The table lists elastic constant C11 and transverse speed of sound for 11 crystals of space group P-6m2, calculated with SevenNet-0 in SevenNet.

| crystal | C11 (GPa) | transverse speed of sound (km/s) |
|---|---|---|
| AlGaIn2Se6 | 63 | 1.1 |
| RbHgCO3F | 75 | 1.6 |
| AlGaIn2S6 | 93 | 2.2 |
| CoCu7 | 178 | 1.9 |
| Zn5Co3Ru2 | 190 | 1.5 |
| LuSc2AlO6 | 248 | 3.6 |
| AlGaIn2O6 | 255 | 3.4 |
| TaRh6Mo | 320 | 2.1 |
| Co2NiCu | 337 | 2.7 |
| Hf3MoN4 | 340 | 2.6 |
| ZrNb3N4 | 389 | 3.5 |

The highest transverse speed of sound in the table belongs to LuSc2AlO6 (3.6 km/s), the lowest to AlGaIn2Se6 (1.1 km/s). A higher transverse speed of sound generally goes with a higher elastic constant C11, though not in every case. An exception: LuSc2AlO6 has a higher transverse speed of sound than Hf3MoN4 (3.6 km/s, 2.6 km/s), while its elastic constant C11 of 248 GPa is lower than the 340 GPa of Hf3MoN4. Likewise, AlGaIn2S6 does not follow the tendency when set against Zn5Co3Ru2. Its transverse speed of sound is higher (2.2 km/s compared with 1.5 km/s), and still its elastic constant C11 is lower (93 GPa compared with 190 GPa). Transverse speed of sound drops steadily along the series AlGaIn2O6 3.4 km/s, AlGaIn2S6 2.2 km/s, AlGaIn2Se6 1.1 km/s.